**Volume per atom and formation energy across crystals that contain selenium**

The numbers below are calculated, not measured. They give volume per atom and formation energy for 16 crystals that contain selenium, from rev-vdW-DF2 runs in VASP. The mean atomic mass isn't a calculated result. It follows from the formula.

```
crystal,volume per atom (Å³),mean atomic mass (u),formation energy (eV/atom)
NbW3SeS7 (P3m1),18.58,79,-0.965
PtSeS (P3m1),19.21,102,-0.419
ReWSe2S2 (Pm),19.27,99,-0.558
NbW3Se8 (Pmm2),20.85,106,-0.626
TiSn2SeS5 (P3m1),22.21,58,-0.759
Hf2TiSe3S3 (P3m1),22.38,82,-1.448
GaPSe3 (R-3),23.99,68,-0.164
W2Mo2Te7Se (P3m1),24.75,128,-0.204
GeSnSe2 (P2_1/m),25.58,87,-0.350
In4Se3S (P1),26.01,91,-0.507
HfMoTe3Se (P3m1),26.26,123,-0.572
Ga3In3Se4S2 (Cm),26.45,78,-0.545
Pb4SeS3 (Imm2),26.67,125,-0.599
Pb4SeS3 (P4/mmm),27.23,125,-0.631
In3Se2S (Cm),28.75,89,-0.518
InSe (R3m),29.87,97,-0.483
```

The highest formation energy in the table belongs to GaPSe3 (−0.164 eV/atom). The lowest belongs to Hf2TiSe3S3 (−1.448 eV/atom). Sorting by formation energy doesn't put the volumes per atom in any clear order. Of these crystals, 10 contain sulfur. Their mean formation energy is −0.695 eV/atom, against −0.400 eV/atom for the rest.